Computed values for crystals that contain antimony: volume per atom and density

The table lists the volume per atom and density of 9 crystals that contain antimony, calculated with PBE in GPAW 26.7.0. The mean atomic mass is simply worked out from the formula, not obtained from the calculations.

```
crystal	volume per atom (Å³)	mean atomic mass (u)	density (g/cm³)
AlBSbAs (R3m)	21.114	58.6	4.61
ZnInNiSb (P3m1)	19.677	90.2	7.61
Pt3Sb (I4/mmm)	17.185	176.8	17.08
TaSbSe5 (Pm)	38.686	99.7	4.28
In5SbAs4 (Cm)	30.651	99.6	5.39
Sb3Te4 (P6_3/m)	34.382	125.1	6.04
CuAu3Sb4 (P2/m)	23.256	142.7	10.19
Ca4Sb2O (I4/mmm)	25.949	60.0	3.84
Ba3SrBiSb (Pmmm)	43.919	138.4	5.23
```

The mean atomic mass mostly follows the density: crystals with a higher density generally show a higher mean atomic mass. An exception can be seen in ZnInNiSb and Ba3SrBiSb. With a density of 7.61 g/cm³ against 5.23 g/cm³, ZnInNiSb has the higher density, and still its mean atomic mass is lower: 90.2 u against 138.4 u for Ba3SrBiSb. The atoms of Ba3SrBiSb weigh more on average than those of ZnInNiSb, yet Ba3SrBiSb is less dense. The reason is the volume per atom, which is 43.919 Å³ for Ba3SrBiSb and 19.677 Å³ for ZnInNiSb. The density ranges from 3.84 g/cm³ for Ca4Sb2O to 17.08 g/cm³ for Pt3Sb.

Measured volumes are usually a little smaller than those from PBE, and measured densities correspondingly a little higher. Whether every crystal here can be made is not something these calculations answer, and some exist only on paper.